**Calculated formation energy, density and mean nearest-neighbour distance for crystals of space group Pa-3 that contain antimony**

Below, the formation energy, density and mean nearest-neighbour distance are listed for 7 crystals of space group Pa-3 that contain antimony. These values were obtained from calculations with PET-OMat-S in UPET. The mean atomic mass is listed for reference. It follows from the formula and is not a result of the calculations.

| crystal | formation energy (eV/atom) | mean atomic mass (u) | density (g/cm³) | mean nearest-neighbour distance (Å) |
|---|---|---|---|---|
| PtSb2 | −0.45 | 146.2 | 10.4 | 2.715 |
| CoSb2 | −0.03 | 100.8 | 8.2 | 2.570 |
| AlSb | −0.04 | 74.4 | 4.5 | 2.667 |
| InSb | −0.04 | 118.3 | 6.0 | 2.873 |
| BaSb2 | −0.24 | 127.0 | 4.4 | 2.978 |
| PdSb2 | −0.33 | 116.6 | 8.2 | 2.722 |
| GaSb | −0.05 | 95.7 | 5.8 | 2.674 |

The mean atomic mass and the mean nearest-neighbour distance broadly rise together: the crystals with a higher mean atomic mass mostly have a larger mean nearest-neighbour distance. This does not hold for PtSb2 and InSb. The mean atomic mass of PtSb2 is higher (146.2 u against 118.3 u), but its mean nearest-neighbour distance is smaller, at 2.715 Å against 2.873 Å.